Calculated values of the Poisson's ratio and longitudinal speed of sound are reported for 11 crystals that contain potassium. All calculations were performed with SIESTA 5.4.2 at the PBEsol level.

```
crystal,structure,Poisson's ratio,longitudinal speed of sound (km/s)
KGa2In,Heusler,0.355,2.919
K2PdF6,Fm-3m,0.278,3.127
KNaTe,P4/nmm,0.270,3.213
KMg2Ga,F-43m,0.312,3.877
KN3,R-3m,0.389,3.894
K2Na3Cl5,I4/mmm,0.269,4.255
KNbS3,Amm2,0.322,4.665
K3NaH4,Pm-3m,0.193,4.723
KNaH2,P4/mmm,0.188,4.943
KNa3H4,Pm-3m,0.182,5.426
KMgF3,cubic perovskite,0.227,6.721
```

- In most cases, the Poisson's ratio is lower where the longitudinal speed of sound is higher.
- An exception is provided by KN3 and K2PdF6: KN3 has the higher longitudinal speed of sound (3.894 km/s against 3.127 km/s), yet its Poisson's ratio is higher (0.389 against 0.278).
- The upper end of the longitudinal speed of sound range is occupied by KMgF3 (6.721 km/s) and the lower end by KGa2In (2.919 km/s).
- Although the longitudinal speeds of sound of KNbS3 and K3NaH4 are almost equal, at 4.665 km/s and 4.723 km/s, their Poisson's ratios differ markedly, at 0.322 and 0.193.